### Calculated density, formation energy and mean nearest-neighbour distance of crystals that contain hafnium

The density, formation energy and mean nearest-neighbour distance of 11 crystals that contain hafnium were calculated with r2SCAN+SOC, using the unnamed plane-wave code, and are collected in the table. The mean atomic mass needs no calculation beyond the formula itself.

```
crystal,mean atomic mass (u),density (g/cm³),formation energy (eV/atom),mean nearest-neighbour distance (Å)
HfTiN2 (R-3m),63.6,10.0,-1.8918,2.186
Hf3Ta5N8 (Amm2),97.0,14.8,-1.4353,2.213
HfV2 (cubic Laves),93.5,9.7,0.0505,2.722
HfMo2SiC4 (P3m1),55.8,7.2,0.0938,2.005
HfTa2NbN4 (Pmm2),86.2,13.0,-1.3546,2.222
ZrHfMoN3 (P3m1),67.9,9.9,-1.3398,2.196
Hf2Ag (I4/mmm),155.0,12.6,-0.1065,2.998
ZrHfTaN3 (P3m1),82.1,12.0,-1.5986,2.231
ZrHfC2 (P4/mmm),73.4,9.6,-1.0997,2.337
Hf2In5 (P4/mbm),133.0,9.5,-0.2543,3.046
HfZn3Al2Ga (C2/m),71.2,6.7,-0.1701,2.760
```

Crystals with a higher mean atomic mass mostly have a larger mean nearest-neighbour distance as well. Compare Hf3Ta5N8 with HfZn3Al2Ga: the mean atomic mass is 97.0 u and 71.2 u respectively, so Hf3Ta5N8 has the higher mean atomic mass, yet its mean nearest-neighbour distance is smaller (2.213 Å against 2.760 Å). The extremes of mean nearest-neighbour distance are Hf2In5 with 3.046 Å and HfMo2SiC4 with 2.005 Å.